Table of maximum zone-centre phonon frequency without LO shift and minimum optical phonon frequency for crystals that contain oxygen

This entry gives maximum zone-centre phonon frequency without LO shift and minimum optical phonon frequency for 13 crystals that contain oxygen. The values come from MACE-MPA-0+D3(BJ) calculations in MACE 0.3.16. The mean atomic mass is given for reference. It follows directly from the formula.

```
crystal            structure  mean atomic mass (u)  max. phonon at Γ, no LO shift (cm⁻¹)  min. optical phonon at Γ (cm⁻¹)
ScAlIn2O6                 R3                 39.76                                 634.5                              137
CaMgO4                P2_1/c                 21.40                                 813.4                              118
BaSrTi2O6                 Cm                 41.67                                 751.4                              100
La2YCu3O6               C2/m                 54.45                                 649.4                               45
La4N2O3                 Pnnm                 70.18                                 514.2                               18
Mg2CdSn5O8                Pm                 55.16                                 569.6                               14
SrCaZr2O6               P4mm                 40.61                                 781.3                              -32
MgGeO3                  Pnma                 28.99                                 729.6                              -38
SrCaHf2O6               P4mm                 58.07                                 811.6                              -66
SrTiO3      cubic perovskite                 36.70                                 520.5                              -73
HfTi2Pb3O9            P4/mmm                 69.32                                 784.7                             -183
Ca2ZrSnO6                R3m                 38.61                                 806.0                             -216
Ba2TiSnO6             P4/mmm                 53.72                                 668.2                             -232
```

There is no clear link between maximum zone-centre phonon frequency without LO shift and minimum optical phonon frequency here.

The phonon frequencies are listed below. A negative entry marks an imaginary frequency, which shows that this form of the structure is not stable.